Computed ionisation energy, band gap and electron affinity for films that contain hafnium

Below are 7 films that contain hafnium with their ionisation energy, band gap and electron affinity. All values were calculated with HSEsol using VASP. These calculations start from structures that were relaxed with r2SCAN beforehand.

| crystal | crystal structure | film | ionisation energy (eV) | band gap (eV) | electron affinity (eV) |
|---|---|---|---|---|---|
| HfSnO4(010) | Pnc2 | 9.8 Å | 8.809 | 3.948 | 4.86 |
| HfSiSe(100) | P4/nmm | 7.2 Å | 4.819 | 0.198 | 4.62 |
| Hf2InPt2Sb(110) | I-42d | 4.5 Å | 4.215 | 0.285 | 3.93 |
| HfTiO4(100) | I-4m2 | 5.8 Å | 7.761 | 4.122 | 3.64 |
| Hf2N2O(100) | C2/m | 17.7 Å | 5.596 | 2.991 | 2.61 |
| HfSi2C3(110) | Cmc2_1 | 5.0 Å | 4.130 | 1.793 | 2.34 |
| Sc2HfGeO7(010) | Cm | 13.2 Å | 7.803 | 5.546 | 2.26 |

Among these, Sc2HfGeO7(010) has the largest band gap (5.546 eV) and HfSiSe(100) has the smallest band gap (0.198 eV). On the whole, a higher ionisation energy goes along with a larger band gap in this table. HfSiSe(100) and HfSi2C3(110) go against the trend. With 4.819 eV against 4.130 eV, HfSiSe(100) has the higher ionisation energy, yet its band gap of 0.198 eV is smaller than the 1.793 eV of HfSi2C3(110). On average, the band gap is 4.152 eV for the 4 crystals that contain oxygen and 0.759 eV for the rest.